Calculated maximum atomic spin moment, maximum shift of a host atom and gap between filled and empty levels are given for 8 point defects in crystals that contain oxygen. The calculations were done with PBEsol in VASP 6.6.1.

```
crystal  crystal structure                                                               defect  max. spin moment of an atom (μB)  max. shift of a host atom (Å)  gap between filled and empty levels (eV)
Li2VO2                C2/m                                          V vacancy, cell of 29 atoms                               2.3                          1.407                                      0.00
Zn2SiO4              I-42d                                         Si vacancy, cell of 27 atoms                               0.6                          0.393                                      0.13
Si3GeO8                P-4                           Si vacancy (site 2 of 2), cell of 23 atoms                               0.7                          0.201                                      0.21
SiGe3O8                 C2                           Ge vacancy (site 2 of 2), cell of 23 atoms                               0.8                          0.714                                      1.09
TaInO4                P2/c                                  In-on-Ta antisite, cell of 24 atoms                               0.3                          0.206                                      0.00
ZrHfO4               P-4m2  Zr vacancy, +1% biaxial strain in the (001) plane, cell of 23 atoms                               0.6                          0.220                                      0.11
LiMgVO4               Cmcm                                   Mg-on-V antisite, cell of 28 atoms                               0.6                          0.268                                      0.00
Ga2O3                 Ia-3                           Ga vacancy (site 1 of 2), cell of 39 atoms                               0.4                          0.197                                      0.10
```

When the crystals are compared, a larger maximum atomic spin moment is usually matched by a larger maximum shift of a host atom. The Si vacancy in Si3GeO8 is an exception. Its maximum atomic spin moment is larger than that of the Si vacancy in Zn2SiO4 (0.7 μB against 0.6 μB). Yet its maximum shift of a host atom, 0.201 Å, is smaller than that of the Si vacancy in Zn2SiO4, 0.393 Å. At the top of the range in maximum shift of a host atom stands the V vacancy in Li2VO2, with 1.407 Å. At the bottom stands the Ga vacancy in Ga2O3, with 0.197 Å.